### Calculated maximum zone-centre phonon frequency without LO shift and volume per atom for crystals with the rock-salt structure

Calculations with SevenNet-l3i5 in SevenNet 0.13.0 were carried out for 7 crystals with the rock-salt structure. The table lists the resulting maximum zone-centre phonon frequency without LO shift and volume per atom.

<table>
<tr><th>crystal</th><th>max. phonon at Γ, no LO shift (cm⁻¹)</th><th>volume per atom (Å³)</th></tr>
<tr><td>LaAs</td><td>101.66</td><td>29.62</td></tr>
<tr><td>CeP</td><td>214.06</td><td>24.36</td></tr>
<tr><td>ScAs</td><td>229.16</td><td>20.66</td></tr>
<tr><td>CeS</td><td>240.99</td><td>22.94</td></tr>
<tr><td>TaP</td><td>259.09</td><td>16.03</td></tr>
<tr><td>TaN</td><td>384.67</td><td>10.79</td></tr>
<tr><td>HfB</td><td>502.68</td><td>14.15</td></tr>
</table>

In most cases, the crystals with the higher maximum zone-centre phonon frequency without LO shift showed the smaller volume per atom. The trend did not hold for CeS compared with ScAs. Although CeS had the higher maximum zone-centre phonon frequency without LO shift (240.99 cm⁻¹ versus 229.16 cm⁻¹), its volume per atom (22.94 Å³) was larger than that of ScAs (20.66 Å³). The largest volume per atom in the table belonged to LaAs, at 29.62 Å³, and the smallest to TaN, at 10.79 Å³.